**Calculated density, formation energy and volume per atom of crystals that contain oxygen**

Using SevenNet with SevenNet-l3i5+D3(BJ), we obtained the density, formation energy and volume per atom of 19 crystals that contain oxygen, listed below. The mean atomic mass is not a calculated result but follows directly from the formula.

| crystal | structure | density (g/cm³) | mean atomic mass (u) | formation energy (eV/atom) | volume per atom (Å³) |
|---|---|---|---|---|---|
| Al3InO6 | R-3 | 5.03 | 29.2 | -2.66 | 9.6 |
| Zn3AlGaO6 | R3m | 5.34 | 35.3 | -1.90 | 11.0 |
| AlNO4 | I-4 | 2.61 | 17.5 | -1.07 | 11.1 |
| HfO2 | Pbca | 10.11 | 70.2 | -3.62 | 11.5 |
| ZrGe3O8 | C222 | 5.18 | 36.4 | -1.99 | 11.7 |
| Zn2AlIn3O8 | R-3m | 6.13 | 45.0 | -1.81 | 12.2 |
| YScO3 | Pnma | 4.90 | 36.4 | -3.63 | 12.3 |
| Na2InH4O4F | P4/nmm | 2.77 | 20.7 | -1.50 | 12.4 |
| PbTiO3 | R3m | 8.00 | 60.6 | -2.36 | 12.6 |
| Sr2ScNbO6 | I4/mmm | 5.03 | 40.9 | -3.14 | 13.5 |
| HgSb2O6 | P-31m | 7.34 | 60.0 | -1.23 | 13.6 |
| Rb3Ta3B2O12 | P-62m | 6.19 | 50.6 | -2.66 | 13.6 |
| ScBiO3 | R3m | 6.82 | 60.4 | -2.35 | 14.7 |
| MgCd3O4 | Pm | 5.72 | 53.2 | -1.42 | 15.4 |
| GeO2 | P6_222 | 3.50 | 34.9 | -1.57 | 16.5 |
| ZnSn5O6 | Pm | 5.98 | 62.9 | -1.30 | 17.5 |
| Bi2SeO2 | I4/mmm | 9.53 | 105.8 | -1.08 | 18.4 |
| BiSb3Br4O4 | I4mm | 6.57 | 79.8 | -1.24 | 20.2 |
| Sr4P2O | I4/mmm | 3.92 | 61.2 | -1.61 | 25.9 |

The density and the mean atomic mass broadly rise together: where the density is higher, the mean atomic mass is mostly higher. Zn2AlIn3O8 and Sr4P2O go against this trend: Zn2AlIn3O8 has the higher density of the two (6.13 g/cm³ against 3.92 g/cm³), yet its mean atomic mass is lower (45.0 u against 61.2 u).

Although its atoms are heavier, Sr4P2O is the less dense of the two because they take up more room, with a volume per atom of 25.9 Å³ against 12.2 Å³ for Zn2AlIn3O8. The 3 crystals that contain bismuth have a mean density of 7.64 g/cm³, compared with 5.48 g/cm³ for the rest. The density ranges from 2.61 g/cm³ for AlNO4 to 10.11 g/cm³ for HfO2.